Below are 13 crystals of two elements with their volume per atom, Debye temperature and elastic constant C12. The values come from PET-OMat-S calculations in UPET.

| crystal | volume per atom (Å³) | elastic Debye temperature (K) | C12 (GPa) |
|---|---|---|---|
| TiB2 (P6/mmm) | 8.57 | 1183 | 77 |
| SiO2 (P4_2/mnm) | 8.05 | 1121 | 175 |
| NbMo3 (P4/mmm) | 16.35 | 403 | 200 |
| CuRh (WC type) | 13.21 | 364 | 147 |
| Hf3P4 (I-43d) | 17.18 | 334 | 88 |
| CoAg (WC type) | 14.55 | 292 | 119 |
| NiS (NiAs type) | 13.33 | 251 | 117 |
| Pd7Sb (Fm-3m) | 15.89 | 245 | 136 |
| Hf3Ge (Pm-3n) | 20.11 | 230 | 62 |
| PtSn (NiAs type) | 20.80 | 215 | 107 |
| CaAg (CsCl type) | 25.75 | 194 | 30 |
| TbBi (rock salt) | 32.09 | 173 | 16 |
| HgSe (zinc blende) | 30.82 | 149 | 34 |

On the whole, the volume per atom is smaller where the elastic constant C12 is higher. The tendency does not hold for NbMo3 and TiB2. Although NbMo3 has the higher elastic constant C12 of the two (200 GPa, 77 GPa), its volume per atom of 16.35 Å³ is larger than the 8.57 Å³ of TiB2. NbMo3 has the highest elastic constant C12 in the table (200 GPa) and TbBi the lowest (16 GPa).